### Bulk modulus and elastic constant C13 of crystals that contain tungsten

This table gives calculated values of bulk modulus and elastic constant C13 for 15 crystals that contain tungsten. The calculations were done with SevenNet-0 in SevenNet. Bear in mind that the mean atomic mass needs no calculation of this kind, since it comes straight from the formula.

| crystal | structure | bulk modulus (GPa) | C13 (GPa) | mean atomic mass (u) |
|---|---|---|---|---|
| Ca2WTeO8 | I-4 | 69 | 39.5 | 43.30 |
| TiW3C2 | P6_3/mmc | 173 | 143.3 | 103.90 |
| Al2WMo5 | P-4m2 | 247 | 166.1 | 89.69 |
| TiTaW2 | P4mm | 201 | 174.1 | 149.12 |
| Ta3Cr2WC6 | P3 | 239 | 194.7 | 75.23 |
| Co3Ru3WMo | P-6m2 | 248 | 197.2 | 94.97 |
| V2W3C5 | P-6m2 | 313 | 199.4 | 71.35 |
| ZrW3C2 | P6_3/mmc | 208 | 205.2 | 111.13 |
| Ta3WMo2 | P4/mmm | 239 | 207.8 | 153.10 |
| CoPtW8Si2 | P422 | 269 | 209.4 | 148.41 |
| WMo2N | P6_3/mmc | 270 | 215.0 | 97.44 |
| HfW2MoN2 | P4mm | 273 | 220.2 | 111.69 |
| HfVWC2 | R3m | 267 | 221.6 | 87.46 |
| TaNbW2 | P4/mmm | 252 | 224.3 | 160.38 |
| TaWMoN3 | P3m1 | 363 | 228.4 | 83.79 |

As a rule, crystals with a higher bulk modulus also have a higher elastic constant C13, though there are exceptions. Compared with TaNbW2, V2W3C5 has the higher bulk modulus (313 GPa against 252 GPa), yet its elastic constant C13 of 199.4 GPa is lower than the 224.3 GPa of TaNbW2. The elastic constant C13 ranges from 39.5 GPa for Ca2WTeO8 up to 228.4 GPa for TaWMoN3.